The following data cover 10 crystals that contain mercury. For each, the table gives the Poisson's ratio and transverse speed of sound, calculated with PBEsol in GPAW.

```
crystal           structure  Poisson's ratio  transverse speed of sound (km/s)
Cd2HgSe3               P3m1             0.37                               1.5
HgS             zinc blende             0.38                               1.4
Cd2HgTeS2              P3m1             0.37                               1.5
Be3HgS4               P-43m             0.30                               3.0
Cs2MnHgF6             Fm-3m             0.37                               1.0
LaZnHg2             Heusler             0.44                               0.9
MgCdHgTe3              P3m1             0.35                               1.5
Cd2HgTe3               P3m1             0.34                               1.5
CsHgCl3    cubic perovskite             0.34                               1.6
Hg3TeS2               I-4m2             0.38                               1.3
```

The Poisson's ratio ranges from 0.30 for Be3HgS4 to 0.44 for LaZnHg2. The transverse speed of sound and the Poisson's ratio tend to run in opposite directions here. Where the transverse speed of sound is higher, the Poisson's ratio is mostly lower. Compare HgS with Cs2MnHgF6: the transverse speed of sound of HgS is higher (1.4 km/s against 1.0 km/s), while its Poisson's ratio is higher (0.38 against 0.37). This runs against the tendency.